Calculated band gap, formation energy and volume per atom of crystals of 5 elements

This table collects the band gap, formation energy and volume per atom of 15 crystals of 5 elements. The values come from PBE calculations carried out in GPAW 26.7.0.

| crystal | band gap (eV) | formation energy (eV/atom) | volume per atom (Å³) |
|---|---|---|---|
| BaSrHfSnO6 (F-43m) | 3.78 | −2.750 | 14.39 |
| MgZnSiSnO6 (R3) | 2.73 | −2.049 | 10.57 |
| CaZrTiPbO6 (F-43m) | 2.51 | −2.720 | 13.18 |
| SrZrTiPbO6 (F-43m) | 2.49 | −2.771 | 13.39 |
| SrLaTlWO6 (F-43m) | 2.26 | −2.408 | 16.10 |
| Ba2SrHfTi2O9 (Cmmm) | 2.11 | −3.141 | 13.48 |
| Mg3ZnCd2Se3S3 (Cm) | 1.65 | −0.988 | 25.23 |
| BaNbCrPbO6 (F-43m) | 0.87 | −2.287 | 13.01 |
| Ti2PdPtSiGe (P-4m2) | 0.81 | −0.761 | 17.39 |
| HfTa2NbV2C4 (Pc) | 0.00 | −0.574 | 12.36 |
| CoPd3Te2SeS (P3m1) | 0.00 | −0.200 | 18.93 |
| GeSnSb2Te2Se3 (Cm) | 0.00 | −0.195 | 30.11 |
| Al3Ga3Bi2SbAs3 (Cm) | 0.00 | −0.191 | 27.69 |
| NaScAg2AsP (P321) | 0.00 | −0.541 | 19.24 |
| ZrHfTi2Mo2N6 (Pm) | 0.00 | −1.206 | 10.63 |

Dividing the table by whether the crystals contain oxygen gives 7 crystals with a mean band gap of 2.39 eV and a remainder with a mean of 0.31 eV. Where the band gap is larger, the formation energy is mostly lower. MgZnSiSnO6 and Ba2SrHfTi2O9 depart from this. MgZnSiSnO6 has the larger band gap (2.73 eV against 2.11 eV), yet its formation energy is higher (−2.049 eV/atom against −3.141 eV/atom).

The band gaps from PBE are, as a rule, smaller than measured ones.